Results for point defects in crystals that contain sulfur: maximum atomic spin moment and density of states near the Fermi level

The table below lists the maximum atomic spin moment and density of states near the Fermi level of 12 point defects in crystals that contain sulfur. All values were calculated with PBE+D3(BJ) in VASP.

| crystal | crystal structure | defect | max. spin moment of an atom (μB) | DOS within 0.4 eV of the Fermi level (states/eV per atom) |
|---|---|---|---|---|
| NbSbS4 | P-6m2 | Ti-doped, cell of 24 atoms | 0.31 | 0.530 |
| VWTe2S2 | P-6m2 | In-doped, cell of 24 atoms | 0.01 | 0.279 |
| TaW2MoS8 | Pmm2 | Fe-doped, cell of 48 atoms | 0.80 | 0.315 |
| V2SeS3 | P3m1 | 16.7% Br | 0.78 | 0.457 |
| TaVS4 | P-6m2 | Sb-doped, cell of 24 atoms | 0.81 | 0.477 |
| VWS4 | P-6m2 | 6.25% As | 0.65 | 0.381 |
| TaFeS4 | P-6m2 | Fe vacancy, cell of 23 atoms | 0.00 | 0.480 |
| Nb2W2Se3S5 | P3m1 | 25% V | 0.83 | 0.424 |
| Sc2CuSeS3 | P-6m2 | Br-doped, cell of 28 atoms | 0.05 | 0.417 |
| TiMoTeS3 | P3m1 | 8.33% Sb | 0.00 | 0.662 |
| VWSeS3 | P3m1 | 11.1% Cl | 0.67 | 0.291 |
| VWSe2S2 | P3m1 | Se vacancy (next to 3 W), cell of 23 atoms | 0.76 | 0.328 |

The density of states near the Fermi level and the maximum atomic spin moment show no clear relation in this table. With a density of states near the Fermi level of 0.477 states/eV per atom, Sb-doped TaVS4 is close to the Fe vacancy in TaFeS4 at 0.480 states/eV per atom. Its maximum atomic spin moment of 0.81 μB, however, lies well apart from the 0.00 μB of the Fe vacancy in TaFeS4.